**Calculated effective hole mass, minimum direct gap and effective electron mass of crystals that contain tin**

This table shows the effective hole mass, minimum direct gap and effective electron mass of 8 crystals that contain tin. None of the values is measured: all were calculated in VASP with mBJ. Before these calculations, the structures had been relaxed with another method, PBEsol.

| crystal | structure | hole mass (mₑ) | minimum direct gap (eV) | electron mass (mₑ) |
|---|---|---|---|---|
| SnSiO4 | I-4m2 | 2.9 | 4.570 | 0.381 |
| SiGeSn2O8 | Pmmm | 2.1 | 2.894 | 0.315 |
| Zr4Zn3SnO12 | Im-3 | 3.5 | 3.867 | 1.024 |
| HfSiGeSnO8 | I-4m2 | 2.9 | 4.623 | 0.491 |
| SiSn3O8 | C2/m | 1.9 | 2.832 | 0.295 |
| TiSi2SnO8 | I-4m2 | 2.4 | 3.866 | 5.657 |
| GeSnO4 | Pmn2_1 | 1.8 | 2.752 | 0.271 |
| SnSiO4 | Pmn2_1 | 2.0 | 3.481 | 0.363 |

The effective electron mass of TiSi2SnO8, 5.657 mₑ, is the largest in the table, while that of GeSnO4, 0.271 mₑ, is the smallest. If we compare the effective electron mass with the effective hole mass, we see a general tendency for a larger effective electron mass to come with a larger effective hole mass. TiSi2SnO8 and SnSiO4 (I-4m2) are one example that goes against this tendency. TiSi2SnO8 has the larger effective electron mass (5.657 mₑ against 0.381 mₑ), but its effective hole mass is smaller: 2.4 mₑ against 2.9 mₑ.